**Films that contain phosphorus: ionisation energy, surface energy and band gap**

The following table presents calculated values of the ionisation energy, surface energy and band gap for 11 films that contain phosphorus. The calculations were performed in GPAW 26.7.0 with PBE.

| crystal | crystal structure | film | ionisation energy (eV) | surface energy (J/m²) | band gap (eV) |
|---|---|---|---|---|---|
| Al5As2P3(100) | Imm2 | 4.0 Å | 5.72 | 0.68 | 2.196 |
| AlP(0001) | R-3m | 6.6 Å | 5.59 | 0.61 | 2.159 |
| Al3AsP2(100) | Imm2 | 11.8 Å | 5.59 | 0.82 | 1.180 |
| GaP(110) | zinc blende | 3.9 Å | 5.53 | 0.62 | 1.980 |
| Al2AsP(11-20) | R3m | 17.9 Å | 5.44 | 0.78 | 1.020 |
| Al5P4N(100) | Imm2 | 5.6 Å | 5.36 | 0.91 | 0.483 |
| GaInAsP(11-20) | P3m1 | 6.2 Å | 5.30 | 0.56 | 1.102 |
| Ga3In2P5(010) | Cm | 8.0 Å | 5.26 | 0.67 | 1.388 |
| In3SbAsP(100) | Imm2 | 4.4 Å | 4.77 | 0.35 | 0.963 |
| Li2Zn2AsP(11-20) | R3m | 8.3 Å | 4.07 | 0.50 | 1.153 |
| Li3P(11-20) | P6_3/mmc | 8.5 Å | 3.92 | 0.69 | 0.921 |

The band gap ranges from 0.483 eV for Al5P4N(100) to 2.196 eV for Al5As2P3(100). Crystals with a higher ionisation energy tend to have a larger band gap as well, although the relation is not strict. Al5P4N(100) departs from this tendency: its ionisation energy is higher than that of Li2Zn2AsP(11-20) (5.36 eV against 4.07 eV), yet its band gap is smaller (0.483 eV against 1.153 eV). A further exception is found for Al2AsP(11-20) and Ga3In2P5(010). Although Al2AsP(11-20) has the higher ionisation energy (5.44 eV against 5.26 eV), its band gap of 1.020 eV is smaller than that of Ga3In2P5(010), which is 1.388 eV. A similar ionisation energy, 5.59 eV for Al3AsP2(100) and 5.53 eV for GaP(110), does not imply a similar band gap: the values are 1.180 eV and 1.980 eV.